### Crystals of space group Cc: band gap and formation energy

This table gives calculated values of the band gap and formation energy for 9 crystals of space group Cc, obtained with PBEsol in the unnamed plane-wave code. The mean atomic mass is not a calculated result. It follows directly from the chemical formula.

<table>
<tr><th>crystal</th><th>band gap (eV)</th><th>mean atomic mass (u)</th><th>formation energy (eV/atom)</th></tr>
<tr><td>Cd3Se2S</td><td>0.63</td><td>88</td><td>−0.5911</td></tr>
<tr><td>PdPt3Si4</td><td>0.00</td><td>100</td><td>−0.7152</td></tr>
<tr><td>Ca2MgN2</td><td>0.93</td><td>26</td><td>−0.7905</td></tr>
<tr><td>Mg2CdSe3</td><td>1.80</td><td>66</td><td>−0.9972</td></tr>
<tr><td>MgZnSeS</td><td>2.21</td><td>50</td><td>−1.0190</td></tr>
<tr><td>TiSiN2O</td><td>2.51</td><td>24</td><td>−1.7599</td></tr>
<tr><td>ZrSiN2O</td><td>3.37</td><td>33</td><td>−1.8541</td></tr>
<tr><td>HfSiN2O</td><td>3.75</td><td>50</td><td>−1.8810</td></tr>
<tr><td>Sc4Ga2Ge3O15</td><td>3.60</td><td>32</td><td>−2.5547</td></tr>
</table>

There is a general tendency for the formation energy to be lower where the band gap is larger. Cd3Se2S and PdPt3Si4 run against this tendency. Although the band gap of Cd3Se2S is larger, 0.63 eV as against 0.00 eV, its formation energy (−0.5911 eV/atom) is higher than that of PdPt3Si4 (−0.7152 eV/atom). The formation energy decreases at each step of the series TiSiN2O −1.7599 eV/atom, ZrSiN2O −1.8541 eV/atom, HfSiN2O −1.8810 eV/atom, in which only one element changes, moving down a group of the periodic table.